### Computed net spin moments per atom of crystals that contain vanadium

This entry records net spin moments per atom of 18 crystals that contain vanadium. The values were calculated with PW91, using GPAW 26.7.0. Relaxation of the structures had been done with PBEsol, ahead of the calculations listed here. The mean atomic mass was derived from the formula alone.

```
crystal,mean atomic mass (u),net moment per atom (μB)
TiTaV2O8 (P2/m),38.22,0.249
TiV3O8 (P2/m),27.39,0.249
HfTiV2O8 (Cmm2),38.02,0.166
TiVO4 (Pmc2_1),27.13,0.163
ZrVSe4 (Pc),76.34,0.177
HfTiV2O8 (Pm),38.02,0.165
TaVO4 (P-4m2),49.31,0.333
VO2 (Pnma),27.65,0.330
VGeSn (Fdd2),80.76,0.224
ZrVF6 (Fm-3m),32.02,0.000
TaVCo6 (Cmmm),73.19,0.498
HfTiV2O8 (C222),38.02,0.163
HfVO4 (Cm),48.90,0.167
VAlSe2O2 (Cmmm),44.64,0.227
V2MnCrO7 (C2),29.16,0.818
NbV3O8 (Immm),31.14,0.333
HfVO4 (Pmc2_1),48.90,0.165
V2TeSe (C2/m),77.11,0.841
```

Of the crystals listed, V2TeSe had the largest net spin moment per atom, 0.841 μB, and ZrVF6 the smallest net spin moment per atom, 0.000 μB. Across these crystals, the net spin moment per atom showed no clear dependence on the mean atomic mass. The mean atomic mass was almost equal for ZrVSe4 and V2TeSe, at 76.34 u and 77.11 u, while the net spin moment per atom differed clearly, at 0.177 μB and 0.841 μB.